The 15 crystals that contain palladium in the table come with their density and mean nearest-neighbour distance. These are PBE results from Quantum ESPRESSO 7.5. Mean atomic masses were not calculated. They were taken from the formulas.

```
crystal	structure	mean atomic mass (u)	density (g/cm³)	mean nearest-neighbour distance (Å)
MnPd6O8	Fm-3m	54.8	7.54	2.0995
Sr2PdO3	Immm	54.9	5.88	2.1894
Ni3PdSi4	Pm	49.4	6.32	2.3226
PdReAs	P31m	122.5	12.97	2.4547
PdRuGe2	Pmn2_1	88.2	9.36	2.4930
Ni2PdPt	R3m	104.7	12.92	2.5398
CaPdBr6	R-3	78.2	4.33	2.5769
FeNi3PdPt3	P-4m2	115.4	14.21	2.6014
PdSb	zinc blende	114.1	6.94	2.6076
Mg4Pd	Ccce	40.7	3.02	2.6641
Pd4Te7S	R3	112.6	7.68	2.7016
CuPdSn2	Pnnm	101.8	8.46	2.7036
PdRh	WC type	104.7	11.78	2.7484
Au2Pd	Cmcm	166.8	16.30	2.8659
PdBi	NiAs type	157.7	11.29	2.8746
```

The highest density in the table belongs to Au2Pd, at 16.30 g/cm³. The lowest belongs to Mg4Pd, at 3.02 g/cm³. On the whole, the density is higher in crystals whose mean atomic mass is higher. PdSb and PdRuGe2 go against this tendency. PdSb has the higher mean atomic mass (114.1 u against 88.2 u), but its density is lower (6.94 g/cm³ against 9.36 g/cm³). Density is the mean atomic mass divided by the volume per atom. For PdSb, the mean atomic mass is larger than for PdRuGe2. But the volume per atom is also larger: 27.297 Å³ against 15.646 Å³. That difference in volume is why PdSb ends up less dense. FeNi3PdPt3 has a mean atomic mass of 115.4 u and PdSb one of 114.1 u. Their density values, 14.21 g/cm³ and 6.94 g/cm³, lie well apart.